Scandium-doped crystals that contain oxygen: change in volume per atom and distance to the site's neighbours

Here are 7 scandium-doped crystals that contain oxygen with their change in volume per atom and distance to the site's neighbours. The values come from SevenNet-l3i5 calculations run in SevenNet.

| crystal | crystal structure | defect | change in volume (%) | mean distance to neighbours (Å) |
|---|---|---|---|---|
| SrTiO3 | I4/mcm | Sc-doped, cell of 40 atoms | -1.5 | 2.701 |
| La2O3 | Ia-3 | Sc-doped, cell of 40 atoms | -2.4 | 2.228 |
| Y2O3 | Ia-3 | Sc-doped, cell of 40 atoms | -1.4 | 2.185 |
| ZrHfO4 | P-4m2 | Sc-doped, cell of 24 atoms | -1.1 | 2.106 |
| Sr2TiO4 | I4/mmm | Sc-doped, cell of 35 atoms | 2.1 | 2.075 |
| LuYO3 | P3m1 | Sc-doped, cell of 30 atoms | -0.7 | 2.062 |
| HfTiO4 | Pmc2_1 | Sc-doped, cell of 24 atoms | 3.7 | 2.057 |

The change in volume per atom and the distance to the site's neighbours tend to move in opposite directions here. Where the change in volume per atom is larger, the distance to the site's neighbours is usually smaller. It doesn't hold for Sc-doped SrTiO3 and Sc-doped La2O3. With -1.5 % against -2.4 %, Sc-doped SrTiO3 has the larger change in volume per atom of the two, yet its distance to the site's neighbours (2.701 Å) is larger than that of Sc-doped La2O3 (2.228 Å). The largest distance to the site's neighbours here belongs to Sc-doped SrTiO3, at 2.701 Å. The smallest distance to the site's neighbours belongs to Sc-doped HfTiO4, at 2.057 Å.